Using rev-vdW-DF2 in VASP, the mean nearest-neighbour distance and formation energy were calculated for 15 crystals that contain selenium, and the results are tabulated below. Mean atomic masses are taken from the formulae, not from the calculations.

| crystal | structure | mean atomic mass (u) | mean nearest-neighbour distance (Å) | formation energy (eV/atom) |
|---|---|---|---|---|
| TiNbSeS3 | P3m1 | 52.7 | 2.4775 | -1.187 |
| GaIn2SeS3 | P3m1 | 67.8 | 2.4794 | -0.546 |
| Zr2TiSe4S2 | P-3m1 | 67.8 | 2.6104 | -1.358 |
| ZrTi2Sn2Se10 | C2/m | 80.9 | 2.6229 | -0.833 |
| NbPtSe2S2 | P3m1 | 85.0 | 2.4899 | -0.687 |
| Cd4Se3S | P4/mmm | 89.8 | 2.7783 | -0.514 |
| WMoSe6 | Amm2 | 94.2 | 2.4024 | 0.000 |
| Ga6Te7Se2 | C2/m | 98.0 | 2.6733 | -0.233 |
| BiSb3Se6 | Cm | 104.8 | 2.8480 | -0.301 |
| Sb2Te2Se3 | C2/m | 105.1 | 2.7752 | -0.047 |
| Mo2Te3Se | P3m1 | 108.9 | 2.6717 | -0.344 |
| Bi3Sb3Se4S2 | P3m1 | 114.4 | 2.8671 | -0.253 |
| TaMo3Te7Se | P3m1 | 120.1 | 2.7200 | -0.302 |
| Pt2MoTe3Se3 | P3m1 | 122.9 | 2.6176 | -0.257 |
| HgPbSe2 | Cm | 141.4 | 2.7177 | -0.222 |

The formation energy of WMoSe6 is the highest in the table, at 0.000 eV/atom, and that of Zr2TiSe4S2 the lowest, at -1.358 eV/atom. As a tendency, a higher mean atomic mass goes with a higher formation energy. For TaMo3Te7Se and WMoSe6 the order is different: TaMo3Te7Se has the higher mean atomic mass (120.1 u versus 94.2 u), while its formation energy (-0.302 eV/atom) is lower than that of WMoSe6 (0.000 eV/atom). Similarly, Pt2MoTe3Se3 has a higher mean atomic mass than Sb2Te2Se3, at 122.9 u compared with 105.1 u, while its formation energy is lower, at -0.257 eV/atom compared with -0.047 eV/atom.

These results say nothing about whether every crystal listed can be made, and some of them exist only on paper.